Computed minimum direct gap, mean nearest-neighbour distance, effective electron mass and density for crystals that contain tantalum

The table lists the minimum direct gap, mean nearest-neighbour distance, effective electron mass and density of 8 crystals that contain tantalum, calculated with PBE in VASP.

```
crystal             minimum direct gap (eV)  mean nearest-neighbour distance (Å)  electron mass (mₑ)  density (g/cm³)
LuTaPb2O6 (R3)                        1.792                                2.119                1.03             9.15
TaBi3O7 (P-1)                         2.649                                2.088                1.36             9.05
KLiTa2O6 (R3)                         2.709                                2.024                0.66             6.49
KLiTa2O6 (R3m)                        2.679                                2.024                0.64             6.48
TaHO2 (P4/mmm)                        1.523                                1.925                0.48             6.17
Sc3TaO7 (C222_1)                      3.490                                2.029                1.49             5.39
K3TaNb2O9 (P4mm)                      2.340                                2.112                0.43             5.23
TaNbCu2S6 (Pmc2_1)                    0.325                                2.292                1.06             4.86
```

Across the table, the density ranged from 4.86 g/cm³ for TaNbCu2S6 to 9.15 g/cm³ for LuTaPb2O6. In this set, the density did not follow the minimum direct gap in any clear way.